The following substitution energy, distance to the site's neighbours and change in volume per atom of 9 sodium-doped crystals were calculated with UPET 0.3.1 at the PET-OMat-S+D3(BJ) level.

```
crystal,crystal structure,defect,substitution energy (eV),mean distance to neighbours (Å),change in volume (%)
MoSe2,P6_3/mmc,"Na-doped, cell of 24 atoms",3.690,2.6814,1.6
KMgF3,cubic perovskite,"Na-doped, cell of 35 atoms",0.600,2.7976,-1.0
LiAlO2,P4_12_12,"Na-doped, cell of 32 atoms",1.029,2.1912,2.9
SiC,P6_3mc,"Na-doped, cell of 32 atoms",6.641,2.2082,2.7
AlN,wurtzite,"Na-doped, cell of 48 atoms",7.054,2.1734,2.0
InCdAgSe3,Cm,"Na-doped, cell of 36 atoms",-0.278,2.7393,0.2
BaCuSi2P3,P2_1/m,"Na-doped, cell of 42 atoms",2.068,3.2447,-1.2
MgSnO3,R-3,"Na-doped, cell of 40 atoms",3.633,2.2829,2.0
MoS2,P6_3/mmc,"Na-doped, cell of 54 atoms",4.849,2.5653,0.6
```

In general, the change in volume per atom is smaller where the distance to the site's neighbours is larger. Compare Na-doped SiC with Na-doped AlN: the distance to the site's neighbours is 2.2082 Å against 2.1734 Å, while the change in volume per atom is 2.7 % against 2.0 %, so the change in volume per atom of Na-doped SiC is larger despite its larger distance to the site's neighbours. The distance to the site's neighbours ranges from 2.1734 Å for Na-doped AlN to 3.2447 Å for Na-doped BaCuSi2P3.